For 13 crystals of two elements I give here the volume per atom and Debye temperature. The values come from my own calculations with CHGNet 0.3.0, run in the chgnet package.

| crystal | structure | volume per atom (Å³) | elastic Debye temperature (K) |
|---|---|---|---|
| CuCl | zinc blende | 19.686 | 143 |
| ZrZn | CsCl type | 18.569 | 146 |
| InP | wurtzite | 26.413 | 179 |
| TmMg3 | Cu3Au type | 24.846 | 200 |
| TaW2 | Fmmm | 16.780 | 207 |
| CdO | wurtzite | 17.101 | 208 |
| Mg3Al | Cu3Au type | 20.850 | 275 |
| CaCu5 | P6/mmm | 15.134 | 297 |
| MoSi2 | I4/mmm | 13.590 | 363 |
| ZnO | rock salt | 10.153 | 387 |
| NaH | rock salt | 14.050 | 393 |
| MoO3 | P4/nmm | 14.981 | 469 |
| Si3N4 | P6_3/m | 10.649 | 822 |

- I see a general tendency for the Debye temperature to be lower in crystals whose volume per atom is larger.
- Compare InP and CuCl. Although the volume per atom of InP (26.413 Å³) is larger than that of CuCl (19.686 Å³), the Debye temperature of InP (179 K) is higher than that of CuCl (143 K).
- Of the crystals listed, InP has the largest volume per atom, 26.413 Å³, and ZnO the smallest, 10.153 Å³.